Results for crystals that contain copper: density of states near the Fermi level and Fermi velocity

The table lists the density of states near the Fermi level and Fermi velocity of 18 crystals that contain copper, calculated with LDA (VWN) in FLEUR MaX-R8.1. Structural relaxation had been done earlier with PBEsol, and those structures were used as input. Unlike the other columns, the mean atomic mass was obtained from the formula alone.

| crystal | DOS within 0.2 eV of the Fermi level (states/eV per atom) | mean Fermi velocity (×10⁵ m/s) | mean atomic mass (u) |
|---|---|---|---|
| CuAu2 (P-3m1) | 0.281 | 11.5 | 152 |
| In2CuAg (Pmm2) | 0.298 | 9.7 | 100 |
| HfInCu2 (Heusler) | 0.321 | 7.4 | 105 |
| Cu2AgPt (C2/m) | 0.368 | 7.1 | 108 |
| InCuTe2 (R-3m) | 0.600 | 6.7 | 108 |
| AlNiCu (I4mm) | 0.439 | 6.6 | 50 |
| NiCu2Hg (P4/mmm) | 0.312 | 5.8 | 97 |
| NiCuSn (P3m1) | 0.558 | 5.7 | 80 |
| CdCuS2 (C2/m) | 0.330 | 5.5 | 60 |
| NbCu (R-3m) | 0.855 | 5.3 | 78 |
| GaNiCu (P3m1) | 0.551 | 4.8 | 64 |
| TaCu (WC type) | 0.647 | 4.8 | 122 |
| NbCu (CsCl type) | 0.676 | 4.2 | 78 |
| CuW (P4/nmm) | 0.558 | 4.2 | 124 |
| TiTaCu2 (Pmmm) | 0.934 | 4.0 | 89 |
| TiCuAgW (P4mm) | 0.994 | 2.7 | 101 |
| Hf2NiCu (Amm2) | 0.989 | 2.2 | 120 |
| TiCu2Mo (P4mm) | 1.052 | 2.2 | 68 |

The mean Fermi velocity was 3.0 ×10⁵ m/s for the 3 crystals that contain titanium, and 6.1 ×10⁵ m/s for the rest. Crystals with a higher Fermi velocity mostly had a lower density of states near the Fermi level. InCuTe2 and CdCuS2 did not follow this tendency. InCuTe2 had the higher Fermi velocity of the two (6.7 ×10⁵ m/s against 5.5 ×10⁵ m/s), but its density of states near the Fermi level of 0.600 states/eV per atom was higher than the 0.330 states/eV per atom of CdCuS2.